# Films that contain silicon, calculated band gap, ionisation energy and electron affinity

The table lists band gap, ionisation energy and electron affinity for 16 films that contain silicon, calculated with PBE in VASP 6.6.1. The calculations use structures relaxed with r2SCAN.

| crystal | crystal structure | film | band gap (eV) | ionisation energy (eV) | electron affinity (eV) |
|---|---|---|---|---|---|
| Si2Ge3Sn(100) | I-4m2 | 6.1 Å, H-capped | 1.02 | 4.4 | 3.4 |
| Si2Ge2Cl(0001) | – | 13 Å, H-capped, Cl at the surface | 0.52 | 5.9 | 5.3 |
| ZrSiO4(110) | I4_1/amd | 9.4 Å | 4.24 | 7.8 | 3.5 |
| Si2Ge2H(0001) | – | 13 Å, H-capped, H at the surface | 0.71 | 4.3 | 3.6 |
| SiGe(10-10) | P6_3mc | 6.8 Å, H-capped | 0.98 | 4.5 | 3.5 |
| SiGe5(100) | I-4m2 | 4.0 Å, H-capped | 1.96 | 4.9 | 2.9 |
| Si5Sn(010) | Imm2 | 5.9 Å, H-capped | 1.13 | 4.3 | 3.2 |
| SiGe2(100) | C2/m | 5.9 Å, H-capped | 1.49 | 4.5 | 3.0 |
| Si5Ge(100) | Imm2 | 3.9 Å, H-capped | 2.09 | 5.1 | 3.0 |
| Y2Si2O7(010) | P2_1/c | 5.4 Å | 3.72 | 6.1 | 2.4 |
| Si2Ge2Br(0001) | – | 13 Å, H-capped, Br at the surface | 0.46 | 5.4 | 4.9 |
| SiO2(110) | C222_1 | 4.3 Å | 5.63 | 8.4 | 2.7 |
| LaTaSiGeO8(100) | I-4m2 | 3.5 Å | 1.96 | 6.7 | 4.7 |
| SiSn(10-10) | wurtzite | 7.3 Å, H-capped | 1.00 | 4.6 | 3.6 |
| Si3Ge2Sn(11-20) | P3m1 | 8.1 Å, H-capped | 1.21 | 4.6 | 3.4 |
| Si2Ge2F(0001) | – | 13 Å, H-capped, F at the surface | 0.54 | 7.2 | 6.6 |

Si2Ge2F(0001) has the largest electron affinity in the table, 6.6 eV. The smallest electron affinity, 2.4 eV, belongs to Y2Si2O7(010). The electron affinity and the band gap largely run against each other: a larger electron affinity usually comes with a smaller band gap. The trend does not hold for ZrSiO4(110) and SiGe2(100). With 3.5 eV against 3.0 eV, the electron affinity of ZrSiO4(110) is larger, while its band gap, 4.24 eV against 1.49 eV, is larger. LaTaSiGeO8(100) is a further exception: its electron affinity is larger than that of Si2Ge3Sn(100) (4.7 eV against 3.4 eV), yet its band gap is larger (1.96 eV against 1.02 eV).